For 9 crystals that contain titanium, the table gives density and volume per atom as calculated with PBEsol in GPAW. The mean atomic mass needs no calculation of the crystal, since the formula fixes it.

```
crystal        structure  density (g/cm³)  mean atomic mass (u)  volume per atom (Å³)
Hf4TiB5             Immm           10.143                  81.6                13.357
TiPbTeO2          P4/mmm            7.614                  82.9                18.088
TiCo                R-3m            6.801                  53.4                13.037
Ba2CaTi4PbO12     I4/mmm            6.168                  45.3                12.187
TiVN2              P-3m1            5.789                  31.7                 9.095
Ti3NbC4             Pmmm            5.786                  35.6                10.208
TiWO5               Amm2            5.728                  44.5                12.909
Ti5Si3          P6_3/mcm            4.460                  40.4                15.060
TiS2            fluorite            3.598                  37.3                17.230
```

Looking at the density alone, the range runs from 3.598 g/cm³ for TiS2 to 10.143 g/cm³ for Hf4TiB5. The density and the mean atomic mass tend to rise together: a crystal whose density is higher usually has a higher mean atomic mass. Compare TiVN2 with Ti5Si3: TiVN2 has the higher density, 5.789 g/cm³ against 4.460 g/cm³, and still its mean atomic mass (31.7 u) is lower than that of Ti5Si3 (40.4 u). Why is Ti5Si3 less dense than TiVN2 despite its heavier atoms? Its volume per atom is 15.060 Å³, against 9.095 Å³ for TiVN2, and since density is mean atomic mass over volume per atom, this larger volume is the reason.